**Table of maximum shift of a host atom and outward shift of the neighbours for point defects in crystals that contain chromium**

Listed here are maximum shift of a host atom and outward shift of the neighbours for 11 point defects in crystals that contain chromium. The values were obtained from calculations with SevenNet-0 in SevenNet.

```json
[
  {"crystal": "CrMo3N4", "crystal structure": "P-6m2", "defect": "Cr-on-Mo antisite (site 1 of 2), cell of 32 atoms", "max. shift of a host atom (Å)": 0.1, "mean outward shift of neighbours (Å)": -0.03},
  {"crystal": "CrMoC2", "crystal structure": "P6_3/mmc", "defect": "Mo-on-Cr antisite, cell of 32 atoms", "max. shift of a host atom (Å)": 0.1, "mean outward shift of neighbours (Å)": 0.04},
  {"crystal": "CrCuS2", "crystal structure": "R3m", "defect": "Cu vacancy, cell of 27 atoms", "max. shift of a host atom (Å)": 0.1, "mean outward shift of neighbours (Å)": 0.02},
  {"crystal": "NbCr2MoN2", "crystal structure": "P4mm", "defect": "Nb-on-Cr antisite (site 2 of 2), cell of 24 atoms", "max. shift of a host atom (Å)": 0.1, "mean outward shift of neighbours (Å)": 0.00},
  {"crystal": "MnCrO4", "crystal structure": "Cmmm", "defect": "Cr vacancy, cell of 23 atoms", "max. shift of a host atom (Å)": 0.2, "mean outward shift of neighbours (Å)": 0.11},
  {"crystal": "CrSi", "crystal structure": "P2_13", "defect": "Cr vacancy, cell of 31 atoms", "max. shift of a host atom (Å)": 0.2, "mean outward shift of neighbours (Å)": -0.04},
  {"crystal": "KCrS2", "crystal structure": "R-3m", "defect": "Cr vacancy, cell of 27 atoms", "max. shift of a host atom (Å)": 0.2, "mean outward shift of neighbours (Å)": 0.20},
  {"crystal": "Cr2CdS4", "crystal structure": "spinel", "defect": "Cr vacancy, cell of 27 atoms", "max. shift of a host atom (Å)": 0.2, "mean outward shift of neighbours (Å)": 0.12},
  {"crystal": "NaCrSeS", "crystal structure": "R3m", "defect": "S vacancy, cell of 27 atoms", "max. shift of a host atom (Å)": 0.3, "mean outward shift of neighbours (Å)": 0.26},
  {"crystal": "TaCr3Ag2S8", "crystal structure": "R-3m", "defect": "Ag-on-S antisite (next to 1 Ag, 2 Cr and 1 Ta), cell of 28 atoms", "max. shift of a host atom (Å)": 0.4, "mean outward shift of neighbours (Å)": 0.31},
  {"crystal": "Li3CrO4", "crystal structure": "Pmn2_1", "defect": "O vacancy (site 3 of 3), cell of 31 atoms", "max. shift of a host atom (Å)": 0.6, "mean outward shift of neighbours (Å)": 0.20}
]
```

Crystals with a larger maximum shift of a host atom mostly have a larger outward shift of the neighbours as well. One exception is given by the Cr vacancy in CrSi and the Mo-on-Cr antisite in CrMoC2, with values of maximum shift of a host atom of 0.2 Å and 0.1 Å and values of outward shift of the neighbours of -0.04 Å and 0.04 Å. Here the crystal with the larger maximum shift of a host atom, the Cr vacancy in CrSi, has the smaller outward shift of the neighbours.